# Crystals that contain silver: calculated formation energies

We calculate the formation energies of 17 crystals that contain silver with PBEsol in Quantum ESPRESSO, and the table below gives the results. We take the mean atomic mass from the formula, not from the calculations.

| crystal | formation energy (eV/atom) | mean atomic mass (u) |
|---|---|---|
| AgW3 (Fm-3m) | 0.669 | 165 |
| Co2NiAg (R3m) | 0.229 | 71 |
| Cu2AgPt (Pmm2) | 0.026 | 108 |
| In4Ag2Sn (I4mm) | 0.006 | 113 |
| Ag3Au (Pmmn) | −0.035 | 130 |
| AlCu2Ag (P3m1) | −0.080 | 65 |
| AgAu4PdSn6 (P3m1) | −0.236 | 143 |
| In3AgO2 (R-3m) | −0.301 | 81 |
| CuAgBr2 (R3m) | −0.335 | 83 |
| Ba3AgN (P6_3/mmc) | −0.356 | 107 |
| HfAgGe (I4/mmm) | −0.447 | 120 |
| AgBiO2 (C2/m) | −0.742 | 87 |
| CaAgP (P-62m) | −0.816 | 60 |
| AgP2HO6 (R32) | −0.857 | 27 |
| Mn3CrAgO8 (C2/m) | −1.578 | 35 |
| La3AgGeS7 (P6_3) | −1.587 | 68 |
| CaAgO2 (Cmme) | −1.632 | 45 |

The formation energy ranges from −1.632 eV/atom for CaAgO2 to 0.669 eV/atom for AgW3. As a tendency, the table pairs a higher mean atomic mass with a higher formation energy.

HfAgGe and Co2NiAg go against this tendency: HfAgGe has the higher mean atomic mass (120 u against 71 u), yet its formation energy is lower, −0.447 eV/atom against 0.229 eV/atom. The comparison of AgBiO2 with AlCu2Ag gives a further exception. Although AgBiO2 has the higher mean atomic mass, with 87 u against 65 u, its formation energy (−0.742 eV/atom) is lower than the value for AlCu2Ag (−0.080 eV/atom). For the remaining crystals the mean formation energy is −0.247 eV/atom, while for the 5 that contain oxygen it is −1.022 eV/atom.